Table of density and volume per atom for crystals of space group Pnma

The density and volume per atom of 15 crystals of space group Pnma were calculated with PET-OMat-S+D3(BJ), using UPET, and are collected in the table.

| crystal | density (g/cm³) | volume per atom (Å³) |
|---|---|---|
| Mg2SiO4 | 3.2 | 10.4 |
| Na3LiGe4 | 3.4 | 22.4 |
| KBaI3 | 3.9 | 47.5 |
| Sb2S3 | 4.8 | 23.4 |
| SbSBr | 5.0 | 26.1 |
| HgCl2 | 5.4 | 27.8 |
| SrZrO3 | 5.4 | 13.9 |
| La2TiO5 | 5.5 | 15.4 |
| SbAsSe3 | 5.7 | 25.1 |
| BiSeBr | 7.0 | 29.3 |
| HgS | 7.9 | 24.4 |
| HgSe | 8.8 | 26.4 |
| HgO | 10.6 | 16.9 |
| HfPdSi | 11.0 | 15.7 |
| HfPtSi | 14.2 | 15.7 |

No clear link between the density and the volume per atom can be seen here. Recall that density equals mean atomic mass divided by volume per atom. For masses in u and volumes in Å³ the conversion factor to g/cm³ is 1.6605. The mean density is 9.5 g/cm³ over the 3 crystals that contain silicon and 6.1 g/cm³ over the remainder. The density ranges from 3.2 g/cm³ for Mg2SiO4 to 14.2 g/cm³ for HfPtSi.